**Antimony-doped crystals: calculated distance to the site's neighbours and substitution energy**

The following table gives the distance to the site's neighbours and substitution energy of 9 antimony-doped crystals, as calculated with PBEsol in VASP 6.6.1.

```
crystal	crystal structure	defect	mean distance to neighbours (Å)	substitution energy (eV)
Mg3TeSeS	P3m1	Sb-doped, cell of 24 atoms	2.843	3.7
TaSn3Se8	–	Sb-doped, sheet, cell of 24 atoms	2.801	0.0
ZrRuP	P-62m	Sb-doped, cell of 27 atoms	2.772	2.3
CdZnS2	P3m1	Sb-doped, cell of 32 atoms	2.691	3.1
Se	P3_121	Sb-doped, cell of 27 atoms	2.657	0.0
Si3Sn	P-4m2	Sb-doped, cell of 32 atoms	2.592	0.5
Si7Ge	P3m1	Sb-doped, cell of 32 atoms	2.559	1.0
NbH	I4/mmm	Sb-doped, cell of 32 atoms	2.263	0.9
Cs2PtH6	Fm-3m	Sb-doped, cell of 36 atoms	1.927	4.9
```

No clear relation between the substitution energy and the distance to the site's neighbours was evident in this table.

The defect energies were calculated for neutral defects, with atoms exchanged against the pure elements.